The following maximum atomic spin moment and Fermi velocity of 7 crystals that contain cobalt come from calculations I ran in SIESTA 5.4.2 with LDA. The crystal structures were relaxed beforehand with PBEsol.

<table>
<tr><th>crystal</th><th>structure</th><th>max. spin moment of an atom (μB)</th><th>mean Fermi velocity (×10⁵ m/s)</th></tr>
<tr><td>AlCoNiCu</td><td>I-4m2</td><td>0.6</td><td>1.782</td></tr>
<tr><td>FeCo2Ge</td><td>Heusler</td><td>2.7</td><td>2.097</td></tr>
<tr><td>Mn2CoNi</td><td>P4/mmm</td><td>3.1</td><td>2.437</td></tr>
<tr><td>Fe2CoPt</td><td>Cmmm</td><td>2.6</td><td>2.934</td></tr>
<tr><td>MnCoS2</td><td>R-3m</td><td>3.6</td><td>2.944</td></tr>
<tr><td>Co3Pd</td><td>Imm2</td><td>1.7</td><td>3.230</td></tr>
<tr><td>CoIr2</td><td>CdI2 type</td><td>1.3</td><td>4.521</td></tr>
</table>

At the top end of maximum atomic spin moment is MnCoS2 with 3.6 μB. At the bottom end is AlCoNiCu with 0.6 μB. In this set, knowing the Fermi velocity of a crystal tells little about its maximum atomic spin moment.